# Elastic constant C33, transverse speed of sound, elastic constant C12 and minimum optical phonon frequency of crystals of space group I4mm from calculation

We calculated the elastic constant C33, transverse speed of sound, elastic constant C12 and minimum optical phonon frequency of 11 crystals of space group I4mm using PBEsol as implemented in VASP, and the results are collected in the following table.

```
crystal    C33 (GPa)  transverse speed of sound (km/s)  C12 (GPa)  min. optical phonon at Γ (cm⁻¹)
MnFeCo         217.6                              3.30      128.0                              238
AlCoRu         267.8                              3.54      147.2                              227
VSiGe          343.9                              4.50      146.5                              220
AlCoCu         205.9                              3.34      138.8                              210
AlNiPt         242.1                              2.47      168.3                              135
CaLaAlO4       258.3                              4.13       93.7                              134
Hf2MoC2N       583.0                              3.90      245.7                              126
YNbPd          118.9                              2.13       60.3                              112
SrMg2InGe       90.7                              2.71       27.6                               87
SrGa3Pt        131.5                              1.99       36.9                               72
SrMg2InSn       88.5                              2.48       24.0                               71
```

- The minimum optical phonon frequency is highest for MnFeCo (238 cm⁻¹) and lowest for SrMg2InSn (71 cm⁻¹).
- The elastic constant C12 and the minimum optical phonon frequency tend to increase together, so that crystals whose elastic constant C12 is higher mostly show a higher minimum optical phonon frequency.
- Not all pairs follow the trend. For Hf2MoC2N, the elastic constant C12 is higher than for MnFeCo (245.7 GPa against 128.0 GPa), while the minimum optical phonon frequency of Hf2MoC2N (126 cm⁻¹) is lower than that of MnFeCo (238 cm⁻¹).

Calculations of this kind do not show whether all of these crystals can be made, and some of them exist only on paper.